Work function and maximum atomic spin moment of films with (110) faces

The following 8 films with (110) faces were calculated with r2SCAN in VASP 6.6.1, and the table reports their work function and maximum atomic spin moment. Structural relaxation was carried out beforehand with PBEsol, and the resulting structures were used without further change.

\begin{tabular}{lrrrr}
\hline
crystal & crystal structure & film & work function (eV) & max. spin moment of an atom (μB) \\
\hline
MnNi2Sn(110) & Heusler & 4.2 Å & 4.5 & 4.034 \\
MnFe2Ni3(110) & Pmmm & 6.1 Å & 4.8 & 3.809 \\
FeNi(110) & P4/mmm & 5.2 Å & 4.6 & 3.138 \\
FeCo2Si(110) & Heusler & 5.9 Å & 4.8 & 3.128 \\
TiCrN2(110) & P4/mmm & 6.2 Å & 3.4 & 3.057 \\
FeCo(110) & – & 8 Å, Fe at the surface & 4.9 & 3.046 \\
AlFe3(110) & Fm-3m & 8.0 Å & 4.8 & 2.701 \\
Co2Ni(110) & I4/mmm & 6.9 Å & 4.5 & 2.005 \\
\hline
\end{tabular}

The largest maximum atomic spin moment in the table belongs to MnNi2Sn(110) (4.034 μB), and the smallest to Co2Ni(110) (2.005 μB). No clear relation between the maximum atomic spin moment and the work function is apparent in this table. Averaged over the 3 crystals that contain cobalt, the maximum atomic spin moment is 2.726 μB. The remaining crystals average 3.348 μB. With maximum atomic spin moments of 3.057 μB and 3.046 μB, TiCrN2(110) and FeCo(110) are nearly alike in this respect, but their work functions, 3.4 eV and 4.9 eV, are clearly apart.